**Crystals of space group Cm that contain phosphorus compared by static permittivity, Poisson's ratio and refractive index**

This table holds calculated values of static permittivity, Poisson's ratio and refractive index for 9 crystals of space group Cm that contain phosphorus. The calculations used PBEsol and were run in VASP.

| crystal | static relative permittivity | Poisson's ratio | long-wavelength refractive index |
|---|---|---|---|
| NaPTeH2O3 | 8.1 | 0.2654 | 1.87 |
| Al2AsP | 11.1 | 0.2727 | 2.99 |
| CsPTeH2O3 | 6.4 | 0.2481 | 1.82 |
| Al4As3P | 11.3 | 0.2780 | 3.04 |
| RbPTeH2O3 | 6.6 | 0.2314 | 1.81 |
| KPTeH2O3 | 7.3 | 0.2230 | 1.83 |
| Al6AsP5 | 10.7 | 0.2750 | 2.92 |
| AlGa2AsP2 | 12.6 | 0.2528 | 3.24 |
| Al6SbAs4P | 11.8 | 0.2804 | 3.14 |

In most pairs of crystals, the one with the higher refractive index also has the higher Poisson's ratio. AlGa2AsP2 and Al6AsP5 go against this tendency. AlGa2AsP2 has the higher refractive index (3.24 against 2.92), yet its Poisson's ratio, 0.2528, is lower than that of Al6AsP5, 0.2750. No crystal in the table exceeds the Poisson's ratio of Al6SbAs4P, and none falls below that of KPTeH2O3. The series NaPTeH2O3 0.2654, KPTeH2O3 0.2230, RbPTeH2O3 0.2314, CsPTeH2O3 0.2481 replaces one element by the next heavier one in its group. The Poisson's ratio does not change in one direction. Crystals that contain tellurium (4 in the table) reach a mean Poisson's ratio of 0.2420, compared with 0.2718 for the rest.